VASP calculations at the LDA level provide the bulk modulus, maximum zone-centre phonon frequency without LO shift and band gap listed here for 8 crystals of space group Imm2 that contain antimony.

| crystal | bulk modulus (GPa) | max. phonon at Γ, no LO shift (cm⁻¹) | band gap (eV) |
|---|---|---|---|
| Al3SbAsP | 71.7 | 404.6 | 1.0 |
| Al3Sb2As | 61.5 | 347.6 | 0.9 |
| B3SbAsP | 140.2 | 730.6 | 0.5 |
| Ga3SbAsP | 71.2 | 338.7 | 0.3 |
| Ga2InSb3 | 52.2 | 219.4 | 0.0 |
| In3SbAsP | 57.7 | 292.0 | 0.0 |
| TaNbSb2 | 150.1 | 244.9 | 0.0 |
| GaIn2Sb3 | 49.2 | 211.3 | 0.0 |

Down the group, with all else equal, the band gap shows no steady trend: B3SbAsP 0.5 eV, Al3SbAsP 1.0 eV, Ga3SbAsP 0.3 eV, In3SbAsP 0.0 eV. As a rule, a higher maximum zone-centre phonon frequency without LO shift goes with a larger band gap in this table, though not in every case. Compared with Al3SbAsP, B3SbAsP has the higher maximum zone-centre phonon frequency without LO shift (730.6 cm⁻¹ against 404.6 cm⁻¹), yet its band gap, at 0.5 eV against 1.0 eV, is smaller. Averaged over the 3 crystals that contain indium, the band gap is 0.0 eV. For the rest it is 0.5 eV.

Typically, LDA underestimates band gaps relative to measurement.